For 10 crystals of space group R-3m, the table gives the density of states near the Fermi level, basal-plane product of resistivity and mean free path and volume per atom. These are calculated values, obtained with PBE in VASP.

```json
[
  {"crystal": "ZrHfC2", "DOS within 0.2 eV of the Fermi level (states/eV per atom)": 0.145, "basal-plane product of resistivity and mean free path (×10⁻¹⁶ Ω m²)": 30.07, "volume per atom (Å³)": 12.803},
  {"crystal": "TaNbB2", "DOS within 0.2 eV of the Fermi level (states/eV per atom)": 0.199, "basal-plane product of resistivity and mean free path (×10⁻¹⁶ Ω m²)": 19.76, "volume per atom (Å³)": 12.202},
  {"crystal": "TiNbC2", "DOS within 0.2 eV of the Fermi level (states/eV per atom)": 0.320, "basal-plane product of resistivity and mean free path (×10⁻¹⁶ Ω m²)": 10.15, "volume per atom (Å³)": 10.735},
  {"crystal": "Al2SbP", "DOS within 0.2 eV of the Fermi level (states/eV per atom)": 0.384, "basal-plane product of resistivity and mean free path (×10⁻¹⁶ Ω m²)": 10.05, "volume per atom (Å³)": 19.891},
  {"crystal": "TiAl2Rh", "DOS within 0.2 eV of the Fermi level (states/eV per atom)": 0.987, "basal-plane product of resistivity and mean free path (×10⁻¹⁶ Ω m²)": 9.20, "volume per atom (Å³)": 15.578},
  {"crystal": "In", "DOS within 0.2 eV of the Fermi level (states/eV per atom)": 0.504, "basal-plane product of resistivity and mean free path (×10⁻¹⁶ Ω m²)": 8.01, "volume per atom (Å³)": 27.951},
  {"crystal": "TiAl4", "DOS within 0.2 eV of the Fermi level (states/eV per atom)": 0.580, "basal-plane product of resistivity and mean free path (×10⁻¹⁶ Ω m²)": 7.93, "volume per atom (Å³)": 16.701},
  {"crystal": "FePd", "DOS within 0.2 eV of the Fermi level (states/eV per atom)": 0.920, "basal-plane product of resistivity and mean free path (×10⁻¹⁶ Ω m²)": 6.68, "volume per atom (Å³)": 13.916},
  {"crystal": "TaNbP2", "DOS within 0.2 eV of the Fermi level (states/eV per atom)": 0.738, "basal-plane product of resistivity and mean free path (×10⁻¹⁶ Ω m²)": 5.97, "volume per atom (Å³)": 16.269},
  {"crystal": "RuMo", "DOS within 0.2 eV of the Fermi level (states/eV per atom)": 1.053, "basal-plane product of resistivity and mean free path (×10⁻¹⁶ Ω m²)": 4.24, "volume per atom (Å³)": 14.834}
]
```

On the whole, a higher density of states near the Fermi level goes with a smaller basal-plane product of resistivity and mean free path, but not in every case. One exception is TiAl2Rh, with a density of states near the Fermi level of 0.987 states/eV per atom and a basal-plane product of resistivity and mean free path of 9.20 ×10⁻¹⁶ Ω m², compared with TiAl4, with a density of states near the Fermi level of 0.580 states/eV per atom and a basal-plane product of resistivity and mean free path of 7.93 ×10⁻¹⁶ Ω m². Its density of states near the Fermi level is higher, but its basal-plane product of resistivity and mean free path is larger. The basal-plane product of resistivity and mean free path spans from 4.24 ×10⁻¹⁶ Ω m² for RuMo to 30.07 ×10⁻¹⁶ Ω m² for ZrHfC2.

Volumes from PBE tend to come out a little larger than measured ones, which makes the densities a little too low.